Calculations with LDA, run in Quantum ESPRESSO 7.5, supplied the effective hole mass and effective electron mass of the 12 crystals of four elements collected in the table below. All values refer to crystal structures that were relaxed beforehand with PBE+D3(BJ). The mean atomic mass does not come from the calculations at all but simply from the composition in the formula.

```
crystal     structure  hole mass (mₑ)  mean atomic mass (u)  electron mass (mₑ)
W2Mo2TeSe7       P3m1           1.234                103.33                 0.7
WMoTe2S2         P3m1           0.812                 99.85                 0.5
WMoSe2S2         P3m1           0.759                 83.64                 0.5
Ga4TeSe2S         R3m           0.300                 74.56                 0.1
Al4Te2SeS          P3           0.334                 59.27                 0.5
Al4Te2SeS        P31m           0.336                 59.27                 0.5
LaNbN2Cl2         R3m           2.938                 55.12                 1.5
Cs2CaH2Cl2     P4/mmm           3.162                 54.12                 1.1
HfTi3N4Cl4       Cmm2           0.345                 43.33                 0.4
MgAl2Se2S2       R-3m           0.906                 42.90                 0.2
ZrTi3N4Cl4       Cmm2           0.366                 36.05                 0.4
K2CaH2Cl2      P4/mmm           1.555                 27.31                 0.8
```

Broadly speaking, a larger effective electron mass goes hand in hand with a larger effective hole mass in this table. Not every crystal follows suit. Although Al4Te2SeS (P3) exceeds MgAl2Se2S2 in effective electron mass, with 0.5 mₑ against 0.2 mₑ, its effective hole mass of 0.334 mₑ is smaller than that of MgAl2Se2S2, which is 0.906 mₑ. Averaged over the 6 crystals that contain sulfur, the effective electron mass comes to 0.4 mₑ. The remaining crystals average 0.8 mₑ. The largest effective electron mass in the table belongs to LaNbN2Cl2, at 1.5 mₑ, while Ga4TeSe2S sits at the other end with 0.1 mₑ.